**Crystals that contain arsenic compared by density, minimum optical phonon frequency, mean nearest-neighbour distance and Young's modulus**

For 9 crystals that contain arsenic, the density, minimum optical phonon frequency, mean nearest-neighbour distance and Young's modulus listed here come from calculations with PET-OMAD-S, carried out in UPET 0.3.1.

```
crystal	structure	density (g/cm³)	min. optical phonon at Γ (cm⁻¹)	mean nearest-neighbour distance (Å)	Young's modulus (GPa)
CsSr2AsI2	P-6m2	4.490	41.85	3.336	29.0
Zn6As3P	R-3m	5.555	-68.73	2.464	54.2
In4As2PN	Pm	5.687	37.41	2.383	73.2
InB2Bi2As	Cm	7.923	20.53	2.279	83.5
AlGa2As2P	Cm	4.392	76.24	2.391	96.8
Al5As2P3	I-4m2	2.932	75.42	2.398	102.0
AlGa2AsP2	Imm2	3.992	88.10	2.371	104.2
Nb2SbAsO10	Pm	4.878	24.47	1.886	120.9
Ga2In3AsN6	P3m1	6.399	47.23	2.016	123.2
```

The highest Young's modulus in the table belongs to Ga2In3AsN6, at 123.2 GPa, while CsSr2AsI2 sits at the other end with 29.0 GPa. In most cases, the crystals with the higher Young's modulus turn out to be the ones with the smaller mean nearest-neighbour distance.

Not every crystal follows suit. Although Al5As2P3 exceeds In4As2PN in Young's modulus, with 102.0 GPa against 73.2 GPa, its mean nearest-neighbour distance of 2.398 Å is larger than that of In4As2PN, which is 2.383 Å. A mean Young's modulus of 108.1 GPa for the 3 crystals that contain gallium stands against 77.1 GPa for all the others. The table lists phonon frequencies, and where one of them is negative, it represents an imaginary frequency. That is a sign that this form of the structure is not stable.